### A computational survey of mean nearest-neighbour distance and density in crystals of two elements

This table collects PET-OMAD-S results for the mean nearest-neighbour distance and density of 20 crystals of two elements. I performed the calculations with UPET. The column of mean atomic masses reflects only the composition given by each formula, not the calculations.

| crystal | mean nearest-neighbour distance (Å) | mean atomic mass (u) | density (g/cm³) |
|---|---|---|---|
| CsI3 (Pnma) | 3.124 | 128.40 | 4.61 |
| NbV (CsCl type) | 2.707 | 71.92 | 7.82 |
| CdBi2 (I4_122) | 2.950 | 176.79 | 8.80 |
| Ta3Ag (P2/m) | 2.754 | 162.68 | 15.51 |
| AlAu2 (I4/mmm) | 2.722 | 140.31 | 14.48 |
| Ta5Si3 (P6_3/mcm) | 2.590 | 123.63 | 13.04 |
| GeTe2 (rutile) | 2.777 | 109.28 | 6.08 |
| InNi2 (P6_3/mmc) | 2.496 | 77.40 | 9.55 |
| Si13Ge3 (Cm) | 2.357 | 36.44 | 2.96 |
| Ta2O5 (Pbam) | 1.861 | 63.13 | 5.94 |
| CaP3 (C2/m) | 2.363 | 33.25 | 2.87 |
| CoGe2 (Cmce) | 2.442 | 68.06 | 8.09 |
| GeC (Cm) | 1.845 | 42.32 | 5.71 |
| GeSe (zinc blende) | 2.688 | 75.80 | 4.21 |
| Mg2Ni (P6_222) | 2.616 | 35.77 | 3.57 |
| ZrIn (Pnma) | 2.854 | 103.02 | 7.65 |
| TeO2 (P4_12_12) | 1.988 | 53.20 | 6.09 |
| Ti3Nb (Amm2) | 2.762 | 59.13 | 5.84 |
| RbW3 (Fm-3m) | 2.846 | 159.25 | 14.91 |
| TiSi (Cmmm) | 2.626 | 37.98 | 4.47 |

Crystals with a higher mean atomic mass tend to have a larger mean nearest-neighbour distance as well. An exception: Ta5Si3 has a higher mean atomic mass than Ti3Nb (123.63 u against 59.13 u), yet its mean nearest-neighbour distance of 2.590 Å is smaller than the 2.762 Å of Ti3Nb.